Calculations with PW91 in FLEUR MaX-R8.1 were carried out for 13 crystals that contain yttrium. The table gives the resulting band gap and effective electron mass. The atomic positions and cell parameters were fixed at the result of a preceding relaxation with PBE.

```
crystal      structure  band gap (eV)  electron mass (mₑ)
LaYO3             P3m1          4.029               1.060
YGaO3             R-3c          3.719               0.498
LaYH2O2         P4/nmm          2.447               0.839
YNbO4             Cmmm          2.296               0.892
YScInN3           P3m1          1.208               0.485
Y2ScInN4          C2/m          0.976               0.388
YScGaN3           P3m1          0.870               0.377
YScAl2N4          Pmm2          0.854               0.367
Y2Sc4AlInN8        P-1          0.680               0.354
Y2Sc2InN5          R3m          0.641               0.360
Y2GaInN4         P-42m          0.459               0.214
YScAlN3           P3m1          0.392               0.295
Y3C2I            P-3m1          0.353               0.337
```

No crystal in the table exceeds the effective electron mass of LaYO3, which is 1.060 mₑ, and none falls below that of Y2GaInN4, which is 0.214 mₑ. As a rule, the crystals whose effective electron mass is larger are also those whose band gap is larger. The tendency is not without exceptions. The tendency does not hold for YNbO4 and YGaO3: with 0.892 mₑ the effective electron mass of YNbO4 is larger than the 0.498 mₑ of YGaO3, while the band gap of YNbO4, 2.296 eV, is smaller than that of YGaO3, 3.719 eV. The comparison of Y3C2I with Y2GaInN4 gives a further counterexample. Here Y3C2I has the larger effective electron mass (0.337 mₑ versus 0.214 mₑ), and its band gap, at 0.353 eV, is nevertheless smaller than the value of 0.459 eV for Y2GaInN4. Among the crystals in the table, 4 contain oxygen. Their mean effective electron mass is 0.822 mₑ, while that of the rest is 0.353 mₑ. Whether all of these crystals can actually be prepared is not determined by the calculations, and several of them exist only on paper.